### Table: maximum zone-centre phonon frequency without LO shift, minimum optical phonon frequency, Debye temperature and Poisson's ratio of crystals of space group P2

Runs in MACE with MACE-MPA-0 gave the maximum zone-centre phonon frequency without LO shift, minimum optical phonon frequency, Debye temperature and Poisson's ratio of the 18 crystals of space group P2 listed in the table.

| crystal | max. phonon at Γ, no LO shift (cm⁻¹) | min. optical phonon at Γ (cm⁻¹) | elastic Debye temperature (K) | Poisson's ratio |
|---|---|---|---|---|
| HfTaMoSi6 | 373.73 | 113.4 | 545.67 | 0.2522 |
| ZrMoSi4 | 377.06 | 122.8 | 593.79 | 0.2639 |
| HfTaVSi6 | 384.87 | 114.4 | 551.70 | 0.2335 |
| ZrVSi4 | 397.11 | 128.7 | 628.42 | 0.2374 |
| TiTaVSi6 | 408.59 | 143.3 | 659.14 | 0.2159 |
| TiNbMoSi6 | 408.97 | 171.1 | 713.86 | 0.2280 |
| ZrHf2NbO8 | 637.43 | 79.5 | 333.24 | 0.3815 |
| HfTi2NbO8 | 638.77 | 67.5 | 370.75 | 0.3920 |
| Li6BiSbO8 | 643.74 | 98.5 | 471.26 | 0.2580 |
| Hf2TiNbO8 | 645.49 | 80.7 | 343.67 | 0.3826 |
| Zr3HfO8 | 714.69 | 110.5 | 463.54 | 0.3128 |
| ScNb2InO8 | 774.68 | 115.4 | 481.42 | 0.3327 |
| Lu2TaNbO8 | 777.45 | 84.8 | 366.91 | 0.2947 |
| GaCuW2O8 | 782.97 | 91.0 | 370.74 | 0.3514 |
| MgZrTa2O8 | 810.31 | 88.7 | 445.27 | 0.3150 |
| HfTa2ZnO8 | 815.68 | 86.3 | 394.11 | 0.3291 |
| MgHfTa2O8 | 819.48 | 90.4 | 433.52 | 0.3042 |
| MgTiTa2O8 | 829.56 | 82.6 | 487.58 | 0.2946 |

The table showed a tendency for the Debye temperature to be higher in crystals whose minimum optical phonon frequency was higher. GaCuW2O8 and MgTiTa2O8 were one exception. Although GaCuW2O8 had the higher minimum optical phonon frequency (91.0 cm⁻¹, against 82.6 cm⁻¹ for MgTiTa2O8), its Debye temperature of 370.74 K was lower than the 487.58 K of MgTiTa2O8. Down the group, step by step, the Debye temperature went down without exception: MgTiTa2O8 487.58 K, MgZrTa2O8 445.27 K, MgHfTa2O8 433.52 K.